Summary of computed density of states near the Fermi level and substitution energy for point defects in crystals that contain tin

The table lists the density of states near the Fermi level and substitution energy of 13 point defects in crystals that contain tin, calculated with r2SCAN in the unnamed plane-wave code.

| crystal | crystal structure | defect | DOS within 0.4 eV of the Fermi level (states/eV per atom) | substitution energy (eV) |
|---|---|---|---|---|
| CoSn2 | I4/mcm | Sb-doped, cell of 24 atoms | 0.49 | 0.19 |
| Si3GeSn2C4 | P3m1 | P-doped, cell of 40 atoms | 0.09 | -0.48 |
| Ir5Sn7 | I4mm | Ga-doped, cell of 36 atoms | 0.37 | 0.01 |
| Ge2Sn | P3m1 | B-doped, cell of 24 atoms | 0.12 | 1.52 |
| RhSn2 | I4/mcm | Bi-doped, cell of 24 atoms | 0.37 | 0.63 |
| TaSn2 | I4/mcm | Ga-doped, cell of 24 atoms | 0.46 | -0.09 |
| CdCu2SnTe2Se2 | Fmm2 | Zn-doped, cell of 32 atoms | 0.21 | -0.25 |
| Ba5Ga5Sn | P-6m2 | As-doped, cell of 44 atoms | 0.30 | -0.95 |
| Cd2SnSeS2 | I4mm | Ag-doped, cell of 30 atoms | 0.15 | 0.08 |
| GeSn2C | P-4m2 | Sb-doped, cell of 32 atoms | 0.15 | 0.54 |
| InNi3Sn2 | P6/mmm | Mg-doped, cell of 36 atoms | 0.41 | 0.05 |
| Si4Ge3SnC2 | Cm | Sb-doped, cell of 30 atoms | 0.08 | 1.00 |
| La3Co4Sn13 | Pm-3n | Zn-doped, cell of 40 atoms | 0.37 | 0.10 |

The substitution energy was highest for B-doped Ge2Sn (1.52 eV) and lowest for As-doped Ba5Ga5Sn (-0.95 eV). No clear relation between the density of states near the Fermi level and the substitution energy was found in this table. The mean substitution energy was 0.65 eV among the 4 crystals that contain germanium and -0.03 eV among those that did not.

Defect energies were calculated for neutral defects, with atoms exchanged with the pure elements.